Calculated elastic constant C12, elastic constant C33 and volume per atom of crystals of space group P4/mmm

We report the elastic constant C12, elastic constant C33 and volume per atom of 12 crystals of space group P4/mmm, calculated at the PET-MAD-S 1.6 level with UPET 0.3.1.

```
crystal	C12 (GPa)	C33 (GPa)	volume per atom (Å³)
Cs2CuBiI6	11	31.8	42.883
KBr2Cl	10	54.3	39.682
Cs2CuBiBr6	13	39.8	34.841
Cs2CuBiCl6	18	40.1	29.867
WTeS6	19	79.1	29.194
K4Cd2CS2	16	38.8	26.856
Cd6TeSe2S3	50	117.3	22.538
LiSb	26	60.1	21.614
RbWAs2F	11	111.5	21.436
Sc2AlGaP4	60	182.6	18.137
Hf3TaC4	167	537.5	12.085
ZrTaCN	205	632.4	11.681
```

The elastic constant C12 is highest for ZrTaCN, at 205 GPa, and lowest for KBr2Cl, at 10 GPa. In broad terms, the elastic constant C12 tends to be lower where the volume per atom is larger.

WTeS6 and RbWAs2F run counter to this tendency. The volume per atom of WTeS6 (29.194 Å³) exceeds that of RbWAs2F (21.436 Å³), whereas the elastic constant C12 of WTeS6 (19 GPa) is higher than that of RbWAs2F (11 GPa). The elastic constant C12 declines consistently through Cs2CuBiCl6 18 GPa, Cs2CuBiBr6 13 GPa, Cs2CuBiI6 11 GPa, a sequence in which only one element changes, down a single group. The 3 crystals that contain carbon have a mean elastic constant C12 of 129 GPa, compared with 24 GPa for the remainder.